Results for point defects in crystals that contain sodium: density of states near the Fermi level, distance to the site's neighbours and change in volume per atom

The table lists 10 point defects in crystals that contain sodium with their density of states near the Fermi level, distance to the site's neighbours and change in volume per atom. All values were calculated with r2SCAN in VASP 6.6.1.

| crystal | crystal structure | defect | DOS within 0.4 eV of the Fermi level (states/eV per atom) | mean distance to neighbours (Å) | change in volume (%) |
|---|---|---|---|---|---|
| NaPb3 | Cu3Au type | 16.7% In | 0.428 | 3.434 | −1.9 |
| Na5Li3 | Im-3m | Mg-doped, cell of 32 atoms | 0.487 | 3.384 | −2.2 |
| NaSn5 | P-42_1m | Al-doped, cell of 24 atoms | 0.188 | 3.280 | −1.0 |
| NaAlSi | P4/nmm | 25% Mg | 0.199 | 3.248 | −3.8 |
| NaCu2 | cubic Laves | Li-doped, cell of 24 atoms | 0.274 | 2.623 | 1.7 |
| Na6ZnSn2 | C2/m | 25% Sb | 0.199 | 2.623 | −0.8 |
| NaCu4S4 | P-3m1 | 6.25% Cl | 0.362 | 2.540 | 1.4 |
| Na3N | P6/mmm | 8.33% O | 0.064 | 2.502 | −0.1 |
| NaPd3O4 | Pm-3n | Pb-doped, cell of 32 atoms | 0.322 | 2.449 | 3.4 |
| Na3InO2 | Pmmm | Pb-doped, cell of 24 atoms | 0.221 | 2.442 | 0.8 |

Among these crystals, the change in volume per atom of Pb-doped NaPd3O4 is largest, namely 3.4 %. That of NaAlSi with 25% Mg is smallest, namely −3.8 %. The change in volume per atom and the distance to the site's neighbours tend to move in opposite directions. Where the change in volume per atom is larger, the distance to the site's neighbours is mostly smaller. Compare Li-doped NaCu2 and Na3N with 8.33% O. The change in volume per atom of Li-doped NaCu2 is larger, at 1.7 % against −0.1 %. Yet its distance to the site's neighbours is larger: 2.623 Å against 2.502 Å.